Calculated minimum direct gap and ionisation energy for films with (11-20) faces that contain arsenic

Here are 7 films with (11-20) faces that contain arsenic. For each I give the minimum direct gap and ionisation energy as I calculated them at the PBE level with GPAW. The crystal structures I started from were relaxed with r2SCAN.

```
crystal           crystal structure   film  minimum direct gap (eV)  ionisation energy (eV)
PbSbAsO6(11-20)                P312  5.2 Å                      3.1                    6.25
Al2InAs3(11-20)                P3m1  4.1 Å                      2.0                    5.49
Al3AsPN(11-20)                 P3m1  7.3 Å                      1.3                    5.15
Al2GaAs3(11-20)                P3m1  8.0 Å                      1.5                    5.12
AlGaInAs3(11-20)               P3m1  6.2 Å                      0.7                    5.04
AlGaBAs3(11-20)                P3m1  5.8 Å                      0.3                    4.43
KSn2AsBr2(11-20)              P-6m2  8.3 Å                      0.7                    4.13
```

As far as I can see, minimum direct gap and ionisation energy tend to rise together here. I'd point out Al2GaAs3(11-20) and Al3AsPN(11-20) as a counterexample. Al2GaAs3(11-20) has a minimum direct gap of 1.5 eV and Al3AsPN(11-20) one of 1.3 eV, while their ionisation energies are 5.12 eV and 5.15 eV, so the ionisation energy of Al2GaAs3(11-20) is lower. Split by whether they contain gallium, the crystals give mean minimum direct gaps of 0.8 eV (those 3) and 1.8 eV (the rest). PbSbAsO6(11-20) comes out on top in minimum direct gap at 3.1 eV, while AlGaBAs3(11-20) sits at the bottom with 0.3 eV.